Calculated elastic constant C44, bulk modulus and Debye temperature of crystals that contain germanium

Here are 14 crystals that contain germanium with their elastic constant C44, bulk modulus and Debye temperature. Every value comes from a PBEsol calculation run in the unnamed plane-wave code.

| crystal | C44 (GPa) | bulk modulus (GPa) | elastic Debye temperature (K) |
|---|---|---|---|
| GeO2 (I-42d) | 18.1 | 27 | 288.4 |
| GePb4Te5 (R-3m) | 48.8 | 47 | 200.9 |
| Ga4GeSb2Te (I-42m) | 38.3 | 51 | 258.0 |
| Sr6SiGeO2 (P4/mmm) | 39.3 | 52 | 342.1 |
| GeSe (R3m) | 43.0 | 52 | 286.6 |
| Cd2SiGeAs4 (I-4) | 41.5 | 64 | 274.4 |
| ThGeTe (I4/mmm) | 54.0 | 85 | 255.7 |
| ScAuGe (half-Heusler) | 60.8 | 109 | 278.2 |
| NiGe2 (fluorite) | 36.6 | 124 | 294.2 |
| CaGeO3 (cubic perovskite) | 135.8 | 191 | 750.0 |
| TaWGe (I4mm) | 59.9 | 223 | 306.7 |
| GeO2 (rutile) | 141.8 | 229 | 726.3 |
| Ir4SiGe3 (R3) | 70.9 | 239 | 290.8 |
| Mn3Ge (Pm-3n) | 75.1 | 245 | 462.4 |

No crystal in the table exceeds the elastic constant C44 of GeO2 (rutile), at 141.8 GPa, and none falls below that of GeO2 (I-42d), at 18.1 GPa. There is a clear tendency here for a higher elastic constant C44 to come with a higher bulk modulus. Not every crystal fits. GePb4Te5 has an elastic constant C44 of 48.8 GPa and NiGe2 one of 36.6 GPa, so the elastic constant C44 of GePb4Te5 is higher. Yet the bulk modulus of GePb4Te5 is lower: 47 GPa against 124 GPa. With 60.8 GPa and 59.9 GPa, ScAuGe and TaWGe are almost twins in elastic constant C44. Their bulk modulus is another matter: 109 GPa for ScAuGe, 223 GPa for TaWGe.